# Crystals of two elements, with computed density, effective hole mass, minimum direct gap and effective electron mass

The following values of density, effective hole mass, minimum direct gap and effective electron mass were computed for 9 crystals of two elements. All calculations were performed with r2SCAN+D3(BJ) in VASP.

| crystal | structure | density (g/cm³) | hole mass (mₑ) | minimum direct gap (eV) | electron mass (mₑ) |
|---|---|---|---|---|---|
| HfSe2 | CdI2 type | 7.42 | 0.326 | 1.8 | 0.486 |
| CdTe | zinc blende | 5.74 | 0.208 | 1.2 | 0.092 |
| GaTe | C2/m | 5.39 | 0.372 | 1.3 | 0.237 |
| ZnSe | zinc blende | 5.36 | 0.281 | 1.9 | 0.128 |
| SI | Aea2 | 3.99 | 0.651 | 1.8 | 0.839 |
| SiSe2 | Ibam | 3.68 | 1.303 | 2.3 | 0.670 |
| BN | wurtzite | 3.51 | 0.667 | 9.0 | 0.403 |
| GeS2 | Ibam | 2.95 | 1.874 | 2.3 | 0.637 |
| BeCl2 | Ibam | 2.05 | 2.853 | 7.3 | 0.611 |

Crystals with a higher density are generally found to have a smaller effective hole mass, although the trend is not followed in every case. Exceptions do occur. For HfSe2, a density of 7.42 g/cm³ is found together with an effective hole mass of 0.326 mₑ, and for CdTe, a density of 5.74 g/cm³ together with an effective hole mass of 0.208 mₑ. Thus HfSe2 has the higher density, but its effective hole mass is larger. The highest density in the table is found for HfSe2, at 7.42 g/cm³, and the lowest density for BeCl2, at 2.05 g/cm³.